## Calculated density, bulk modulus and mean nearest-neighbour distance for crystals that contain potassium

This table gives 7 crystals that contain potassium with their density, bulk modulus and mean nearest-neighbour distance, calculated in SIESTA with optB88-vdW. The mean atomic mass column comes from the formula, not from the calculations.

```
crystal           structure  density (g/cm³)  bulk modulus (GPa)  mean atomic mass (u)  mean nearest-neighbour distance (Å)
KBi2            cubic Laves              6.8               31.03                 152.4                                3.605
KSb2            cubic Laves              4.6               32.24                  94.2                                3.488
KAs2            cubic Laves              4.2               42.18                  63.0                                3.160
KPbCl3     cubic perovskite              3.2               25.05                  70.5                                3.070
KHgCl3     cubic perovskite              3.8               33.71                  69.2                                2.884
KTaO3      cubic perovskite              6.9              193.01                  53.6                                2.174
K2SrSb2O7            I4/mmm              4.8               87.79                  43.4                                2.170
```

Bulk modulus spans from 25.05 GPa for KPbCl3 to 193.01 GPa for KTaO3. Crystals with a higher mean atomic mass mostly have a lower bulk modulus, with some exceptions. One exception: the mean atomic mass of KBi2 is higher than that of KPbCl3, 152.4 u against 70.5 u, yet its bulk modulus, 31.03 GPa, is higher than 25.05 GPa. Down the group, bulk modulus falls at each step: KAs2 42.18 GPa, KSb2 32.24 GPa, KBi2 31.03 GPa.